### Films that contain aluminium: band gap and ionisation energy

Here we have calculated the band gap and ionisation energy for 13 films that contain aluminium, using PBE as the method and VASP 6.6.1 as the program, and collected the results in a table. It is important to know that the atomic positions and cell shapes came from an earlier relaxation with PBEsol.

```
crystal	crystal structure	film	band gap (eV)	ionisation energy (eV)
AlBPN(010)	Cm	7.7 Å	0.40	4.5
AlGaInSb3(100)	Imm2	11.1 Å	0.49	4.5
Al2Ga2InSb5(11-20)	R3m	8.8 Å	0.66	4.6
Al2PN(11-20)	R3m	8.6 Å	0.71	5.0
GaAlAs2(11-20)	R3m	10.0 Å	0.75	5.1
AlBP2(11-20)	P3m1	3.5 Å	1.18	5.6
Al3Sb2P(100)	Cmc2_1	12.5 Å	1.20	5.1
AlTlAsP(11-20)	P3m1	8.2 Å	1.20	5.3
Al2CS(11-20)	P3m1	8.6 Å	1.36	4.7
Al5As2P3(100)	Imm2	3.9 Å	2.12	5.9
AlN(110)	zinc blende	7.7 Å	2.30	5.5
Al2B3N5(100)	C2	12.5 Å	3.54	5.6
Al2O3(100)	C2/m	17.2 Å	4.31	6.8
```

It can also help to split the table into groups. The 3 crystals that contain gallium have a mean ionisation energy of 4.7 eV, while the rest have a mean of 5.4 eV. The band gap and the ionisation energy generally go up together here: where the band gap is larger, the ionisation energy is usually higher too. We should not expect the rule to hold for every pair. For Al2CS(11-20) and AlBP2(11-20), the band gap values are 1.36 eV and 1.18 eV, so Al2CS(11-20) has the larger one, but the ionisation energy values are 4.7 eV and 5.6 eV, and the ionisation energy of Al2CS(11-20) is lower.